## Lattice parameter c and density for a set of crystals of space group C2/c that contain carbon

The table lists the lattice parameter c and density of 12 crystals of space group C2/c that contain carbon. All values were calculated with PET-OMat-S in UPET 0.3.1.

```json
[
  {"crystal": "Ta2NbC3", "c (Å)": 5.4933, "density (g/cm³)": 12.0},
  {"crystal": "Ta2VC3", "c (Å)": 5.3781, "density (g/cm³)": 11.7},
  {"crystal": "TiTaWC3", "c (Å)": 5.3862, "density (g/cm³)": 11.7},
  {"crystal": "HfNbC2", "c (Å)": 5.5953, "density (g/cm³)": 10.3},
  {"crystal": "TaNb2C3", "c (Å)": 5.5029, "density (g/cm³)": 9.8},
  {"crystal": "HfNb2CN2", "c (Å)": 5.4813, "density (g/cm³)": 9.7},
  {"crystal": "Mn5C2", "c (Å)": 4.9552, "density (g/cm³)": 7.8},
  {"crystal": "Ag2CO3", "c (Å)": 6.2404, "density (g/cm³)": 5.2},
  {"crystal": "CsLuC2O6", "c (Å)": 7.7578, "density (g/cm³)": 4.5},
  {"crystal": "K2CO3", "c (Å)": 7.0149, "density (g/cm³)": 2.3},
  {"crystal": "CaC2", "c (Å)": 7.2828, "density (g/cm³)": 2.2},
  {"crystal": "NaLiC2", "c (Å)": 6.1887, "density (g/cm³)": 1.5}
]
```

Density and lattice parameter c mostly run in opposite directions. A higher density usually comes with a smaller lattice parameter c. An exception is Ta2NbC3. Its density of 12.0 g/cm³ is higher than the 7.8 g/cm³ of Mn5C2. Its lattice parameter c of 5.4933 Å is larger than the 4.9552 Å of Mn5C2. Ta2NbC3 has the highest density, 12.0 g/cm³. NaLiC2 has the lowest density, 1.5 g/cm³.